The table lists the mean nearest-neighbour distance and band gap of 13 crystals of space group Amm2 that contain oxygen, calculated with LDA in VASP 6.6.1.

```
crystal      mean nearest-neighbour distance (Å)  band gap (eV)
WSnO5                                       1.89           0.00
TaNb2PbO6                                   2.05           0.00
TiWO5                                       1.87           0.00
ZrWO5                                       1.90           0.00
HfWO5                                       1.90           0.00
MgZnCd2O4                                   2.01           0.39
Sr2ScNbO6                                   2.08           1.41
BaCaTi2O6                                   2.02           1.98
BaSrZn2S2O2                                 2.23           2.10
Sr2HfTiO6                                   2.06           2.49
PbZrO3                                      2.08           2.56
Sr2ZrTiO6                                   2.05           2.62
SrHf2PbO6                                   2.11           3.58
```

MgZnCd2O4 and BaCaTi2O6 share almost the same mean nearest-neighbour distance (2.01 Å, 2.02 Å) and still differ clearly in band gap (0.39 eV, 1.98 eV). Crystals with a larger mean nearest-neighbour distance mostly have a larger band gap as well. Sr2ScNbO6 and Sr2ZrTiO6 go the other way. Sr2ScNbO6 has the larger mean nearest-neighbour distance, 2.08 Å against 2.05 Å, and still its band gap is smaller, 1.41 eV against 2.62 eV. TaNb2PbO6 also breaks the pattern. It has the larger mean nearest-neighbour distance (2.05 Å against 2.01 Å for MgZnCd2O4), yet its band gap is smaller (0.00 eV against 0.39 eV). The 4 crystals that contain tungsten have a mean band gap of 0.00 eV, the others 1.90 eV.

Calculated with LDA, band gaps usually fall below measured ones.